## Films that contain molybdenum and their calculated density of states near the Fermi level and mean nearest-neighbour distance

The table below collects the density of states near the Fermi level and mean nearest-neighbour distance of 19 films that contain molybdenum, all of which were calculated at the PBE level with VASP 6.6.1.

| crystal | crystal structure | film | DOS within 0.2 eV of the Fermi level (states/eV per atom) | mean nearest-neighbour distance (Å) |
|---|---|---|---|---|
| Mo2N(11-20) | R-3m | 4.4 Å | 0.806 | 1.987 |
| WMoSi4(010) | Cmmm | 15.7 Å | 0.321 | 2.575 |
| MoSO(100) | Cmmm | 6.9 Å | 0.577 | 2.030 |
| Rh3Mo(0001) | P6_3/mmc | 8.7 Å | 1.300 | 2.604 |
| Ni2MoSi3(111) | – | 13 Å, Mo at the surface | 0.476 | 2.327 |
| W3Mo2Si10(010) | Fmmm | 7.9 Å | 0.556 | 2.547 |
| TiCo2MoSi2(100) | Pmn2_1 | 3.6 Å | 1.221 | 2.351 |
| NbW2Mo2(100) | C2/m | 13.1 Å | 0.686 | 2.667 |
| CrMoO4(100) | Cmmm | 9.7 Å | 0.476 | 1.892 |
| TiMo(001) | P2_1/m | 10.1 Å | 1.334 | 2.568 |
| FeMo2(001) | Fmmm | 6.4 Å | 1.046 | 2.578 |
| HfMoC(11-20) | P3m1 | 6.3 Å | 0.723 | 2.095 |
| NbMoAs4(100) | C2/m | 12.6 Å | 0.447 | 2.712 |
| TiMoGe2(010) | P-6m2 | 6.1 Å | 0.969 | 2.543 |
| CoMo2S4(100) | C2/m | 11.3 Å | 0.612 | 2.280 |
| TiTaMo2Si4(100) | – | 8 Å, Ta at the surface | 0.588 | 2.444 |
| TiMoN(100) | I-4m2 | 4.2 Å | 0.698 | 2.035 |
| Ti3Co2Mo(110) | Fmm2 | 4.3 Å | 1.206 | 2.342 |
| Al4RuMo(100) | Cmmm | 6.8 Å | 0.767 | 2.622 |

No consistent connection between the density of states near the Fermi level and the mean nearest-neighbour distance emerges from these data. With almost matching densities of states near the Fermi level of 0.686 states/eV per atom and 0.698 states/eV per atom, NbW2Mo2(100) and TiMoN(100) nonetheless differ distinctly in mean nearest-neighbour distance (2.667 Å versus 2.035 Å).